The lattice parameter a, Fermi velocity, density of states near the Fermi level and density of 7 crystals with the half-Heusler structure were calculated with TM in VASP and are tabulated below.

```
crystal	a (Å)	mean Fermi velocity (×10⁵ m/s)	DOS within 0.2 eV of the Fermi level (states/eV per atom)	density (g/cm³)
LiMgSb	6.27	5.8	0.19	4.13
MgAgSb	6.46	7.0	0.16	6.26
InNiSb	6.16	7.2	0.36	8.38
InNiSn	6.12	9.9	0.34	8.46
MgAuSb	6.43	6.6	0.17	8.56
PdPtSi	5.67	6.2	0.47	12.03
PtRhSi	5.61	9.0	0.32	12.29
```

Among these crystals the lattice parameter a is largest for MgAgSb (6.46 Å) and smallest for PtRhSi (5.61 Å). Lattice parameter a and density of states near the Fermi level tend to move in opposite directions, a larger lattice parameter a mostly going with a lower density of states near the Fermi level. The tendency does not hold for InNiSb and PtRhSi: the lattice parameter a of InNiSb is larger (6.16 Å against 5.61 Å), while its density of states near the Fermi level is higher (0.36 states/eV per atom against 0.32 states/eV per atom). The mean lattice parameter a is 6.33 Å for the 4 crystals that contain antimony and 5.80 Å for the remainder.